The following table gives calculated values for 13 crystals of two elements: the density and Fermi velocity, obtained with PBEsol in VASP.

| crystal | structure | density (g/cm³) | mean Fermi velocity (×10⁵ m/s) |
|---|---|---|---|
| AsTe | NiAs type | 6.72 | 8.863 |
| LiCd | R-3m | 5.29 | 9.568 |
| TaPd3 | I4/mmm | 13.91 | 5.329 |
| GdC2 | I4/mmm | 7.19 | 6.799 |
| CaTe3 | P4/mmm | 5.54 | 15.384 |
| ZnAl | WC type | 4.96 | 14.681 |
| RhTe | rock salt | 9.77 | 6.932 |
| SrIn | CsCl type | 5.23 | 7.498 |
| WSi2 | P4/mmm | 8.46 | 3.599 |
| Mg2Co | CdI2 type | 3.60 | 3.301 |
| NiCu3 | C2/m | 9.37 | 5.075 |
| IrSn2 | fluorite | 11.15 | 7.581 |
| GaPb | NiAs type | 8.86 | 10.189 |

The density ranges from 3.60 g/cm³ for Mg2Co to 13.91 g/cm³ for TaPd3. Sorting the crystals by Fermi velocity leaves the density without any clear order, so the two appear unrelated in this set. The Fermi velocity of SrIn (7.498 ×10⁵ m/s) is close to that of IrSn2 (7.581 ×10⁵ m/s). Their density, however, differs clearly, at 5.23 g/cm³ against 11.15 g/cm³.